For this exercise I calculated the net spin moment per atom and mean nearest-neighbour distance of 9 single layers with PBEsol, running VASP 6.6.1, and collected the results in the table below.

| crystal | net moment per atom (μB) | mean nearest-neighbour distance (Å) |
|---|---|---|
| MnPS3 | 0.952 | 2.1395 |
| VCrBr3Cl3 | 0.625 | 2.3864 |
| CrAsSe4 | 0.341 | 2.4698 |
| CrSiTe3 | 0.600 | 2.5185 |
| NiSe | 0.408 | 2.3082 |
| CuF2 | 0.333 | 1.9064 |
| VAlTe2Se2 | 0.105 | 2.5429 |
| Fe2TeSe | 0.911 | 2.4005 |
| CoPd5Br2 | 0.527 | 2.6438 |

Of all entries, MnPS3 has the largest net spin moment per atom, at 0.952 μB, and VAlTe2Se2 the smallest, at 0.105 μB. Sorting the table by mean nearest-neighbour distance does not bring the net spin moment per atom values into any recognizable order.